## Crystals of space group P6_3/mmc that contain arsenic and their density, lattice parameter a and density of states near the Fermi level

The following table contains calculated density, lattice parameter a and density of states near the Fermi level for 6 crystals of space group P6_3/mmc that contain arsenic. All calculations used HSE06 and were run in the unnamed plane-wave code.

```
crystal  density (g/cm³)  a (Å)  DOS within 0.2 eV of the Fermi level (states/eV per atom)
SrIrAs              8.46  4.148                                                        0.6
MoAs                8.99  3.311                                                        0.3
Fe3As               7.68  5.297                                                        0.3
SrPtAs              8.36  4.251                                                        0.5
SrPdAs              6.27  4.282                                                        0.5
SrRhAs              6.36  4.152                                                        0.8
```

Fe3As shows the largest lattice parameter a of all entries, 5.297 Å. At the other end of the range lies MoAs, with 3.311 Å. The density and the lattice parameter a are inversely correlated in this set: a higher density is mostly accompanied by a smaller lattice parameter a. The trend does not hold for Fe3As and SrPdAs. The density is higher for Fe3As (7.68 g/cm³) than for SrPdAs (6.27 g/cm³), but the lattice parameter a of Fe3As, 5.297 Å, is larger than the 4.282 Å of SrPdAs.